This brief covers 6 crystals of space group P-42m. For each, it gives band gap and lattice parameter a. The values come from PW91 calculations run in VASP.

```
crystal    band gap (eV)  a (Å)
YAl2InN4            1.27  4.713
Al2InAsN4           0.00  4.657
ScAl2InN4           2.25  4.626
Al2GaInN4           1.79  4.597
ScAl2GaN4           2.87  4.544
Al2InBN4            1.94  4.409
```

The band gap and the lattice parameter a tend to move in opposite directions. Crystals with a larger band gap mostly have a smaller lattice parameter a. Compare YAl2InN4 with Al2InAsN4. The band gap of YAl2InN4 is larger, at 1.27 eV against 0.00 eV. The lattice parameter a of YAl2InN4 is larger, at 4.713 Å against 4.657 Å. This breaks the trend. No crystal here exceeds ScAl2GaN4 in band gap, at 2.87 eV. None falls below Al2InAsN4, at 0.00 eV.